Here you will find 8 crystals of space group Pmmm, each with its Poisson's ratio, transverse speed of sound and minimum optical phonon frequency. None of these values are measured. They come from EAM calculations run in LAMMPS.

```
crystal	Poisson's ratio	transverse speed of sound (km/s)	min. optical phonon at Γ (cm⁻¹)
Fe2Ni2PdPt3	0.38	1.9	82
FeCoPt2	0.37	1.9	70
Fe3CoNi5Pt3	0.36	2.0	76
CoAg3	0.34	2.1	81
Co2NiPd	0.35	2.4	115
FeCoPd2	0.36	2.4	93
FeCoNi2	0.32	2.7	105
Al8CoNi7	0.31	3.4	111
```

The transverse speed of sound decreases steadily as one element moves down its group of the periodic table: FeCoNi2 2.7 km/s, FeCoPd2 2.4 km/s, FeCoPt2 1.9 km/s. As a rule, the Poisson's ratio is lower where the transverse speed of sound is higher. This is a tendency, not a strict law. Compare FeCoPd2 with CoAg3. Although FeCoPd2 has the higher transverse speed of sound (2.4 km/s, against 2.1 km/s), its Poisson's ratio of 0.36 is higher than the 0.34 of CoAg3.